Point defects in crystals that contain silicon and their maximum gap near the Fermi level and maximum atomic spin moment

For 11 point defects in crystals that contain silicon, the maximum gap near the Fermi level and maximum atomic spin moment were calculated with PBE using GPAW 26.7.0 and are given below. The geometries were taken from an earlier relaxation with LDA.

```
crystal    crystal structure                                      defect  max. gap near the Fermi level (eV)  max. spin moment of an atom (μB)
SiO2                P4_12_12                                     12.5% B                               5.861                               0.1
SiGeO4                    Pc                   B-doped, cell of 24 atoms                               4.416                               0.2
Si2GeN4                   Pm  Ge vacancy (site 2 of 2), cell of 27 atoms                               3.096                               0.4
Si3SnO8                 Cmmm                                     12.5% N                               2.875                               0.3
SnSiO4                  Cmmm                Si vacancy, cell of 23 atoms                               2.584                               0.4
Si3Ge3N8                  Pm  Ge vacancy (site 1 of 3), cell of 27 atoms                               2.577                               0.4
Si3N4                  I-43d                   C-doped, cell of 28 atoms                               2.477                               0.2
HfSi2N4                   Pm                                      25% Ga                               2.110                               0.2
Si9Ge3N16                 P1  N vacancy (site 8 of 16), cell of 27 atoms                               1.989                               0.2
SiGeN2O                   Cc            N interstitial, cell of 31 atoms                               1.648                               0.3
In2Si2O7                C2/m                                     14.3% N                               1.618                               0.3
```

Values of maximum gap near the Fermi level extend from 1.618 eV, calculated for In2Si2O7 with 14.3% N, up to 5.861 eV, calculated for SiO2 with 12.5% B. Within this set, the maximum atomic spin moment gives no clear indication of the maximum gap near the Fermi level. A mean maximum gap near the Fermi level of 2.316 eV is found for the 6 crystals that contain nitrogen. The others average 3.471 eV.